We report the maximum shift of a host atom, defect formation energy and gap between filled and empty levels of 8 point defects in crystals that contain titanium. The values were obtained from r2SCAN calculations in the unnamed code.

| crystal | crystal structure | defect | max. shift of a host atom (Å) | defect formation energy (eV) | gap between filled and empty levels (eV) |
|---|---|---|---|---|---|
| Ti3PbO8 | Cmmm | O vacancy (next to 1 Pb and 2 Ti), cell of 23 atoms | 0.86 | 1.70 | 2.0 |
| Ti2SnPb3O9 | Cm | O vacancy (site 2 of 6), cell of 44 atoms | 0.47 | 3.60 | 2.4 |
| PbTiO3 | P4mm | Pb-on-Ti antisite, cell of 30 atoms | 0.32 | 7.90 | 1.9 |
| Mg2ZrTiS6 | R3 | Mg vacancy (site 2 of 2), cell of 39 atoms | 0.17 | 5.47 | 0.0 |
| TiPtSn | half-Heusler | Pt vacancy, cell of 23 atoms | 0.16 | 3.89 | 0.6 |
| ZrTi2Pb3O9 | Cmm2 | Zr-on-Ti antisite, cell of 30 atoms | 0.15 | -0.57 | 2.7 |
| ZrTi3O8 | Cmmm | Zr-on-Ti antisite (site 1 of 2), cell of 24 atoms | 0.13 | -0.87 | 2.6 |
| TiPtSi | Pnma | Pt-on-Ti antisite, cell of 24 atoms | 0.07 | 2.01 | 0.0 |

On the whole, the defect formation energy and the gap between filled and empty levels move in opposite directions, with a higher defect formation energy mostly matching a smaller gap between filled and empty levels. The tendency does not hold for the Pb-on-Ti antisite in PbTiO3 and the Pt-on-Ti antisite in TiPtSi. Although the Pb-on-Ti antisite in PbTiO3 has a higher defect formation energy, 7.90 eV compared with 2.01 eV, its gap between filled and empty levels of 1.9 eV is larger than the 0.0 eV of the Pt-on-Ti antisite in TiPtSi. For the 5 crystals that contain oxygen, the mean gap between filled and empty levels is 2.3 eV. The remaining crystals average 0.2 eV.

All defects are neutral. Their energies refer to atoms exchanged with the pure elements.